Table of minimum optical phonon frequency and density for crystals that contain selenium

Calculations with r2SCAN+D4 in the unnamed plane-wave code gave the minimum optical phonon frequency and density shown below for 15 crystals that contain selenium. The column for mean atomic mass follows directly from each formula and involves no calculation of the crystal.

```
crystal	min. optical phonon at Γ (cm⁻¹)	density (g/cm³)	mean atomic mass (u)
Ga3InTeSe3 (P3m1)	16.4	5.2	86.06
GaInSeS (P3m1)	18.7	4.8	73.89
GaSe (Pnnm)	51.9	4.8	74.35
GaCuSe2 (I-42d)	64.6	5.6	72.80
InSe (P6_3/mmc)	15.9	5.4	96.90
MgSe (R3m)	37.1	3.3	51.64
Al4Te2SeS (P3m1)	19.0	3.6	59.27
GaSe (P6_3/mmc)	17.4	5.0	74.35
Cd4SeS3 (P3m1)	18.6	5.0	78.10
GaSe (R3m)	59.4	5.0	74.35
AlSe (Pnnm)	56.5	3.4	52.98
MgSe (P6_3mc)	20.3	3.3	51.64
InSe (Pnnm)	36.6	6.0	96.90
SiSe2 (C222_1)	-31.1	3.7	62.01
Cd2SeS (P4/mmm)	43.9	6.5	83.96
```

Crystals with a higher density mostly have a higher mean atomic mass as well. One exception is GaCuSe2 against Cd4SeS3: GaCuSe2 has the higher density (5.6 g/cm³ against 5.0 g/cm³), yet its mean atomic mass is lower (72.80 u against 78.10 u). Volume per atom: 25.922 Å³ for Cd4SeS3, 21.529 Å³ for GaCuSe2. This explains why Cd4SeS3 is less dense than GaCuSe2 despite its heavier atoms, as density equals mean atomic mass over volume per atom. The density increases steadily down the group in the series AlSe 3.4 g/cm³, GaSe (Pnnm) 4.8 g/cm³, InSe (Pnnm) 6.0 g/cm³. Where the phonon table shows a negative frequency, read it as imaginary. Such a frequency shows that the structure is not stable in this form.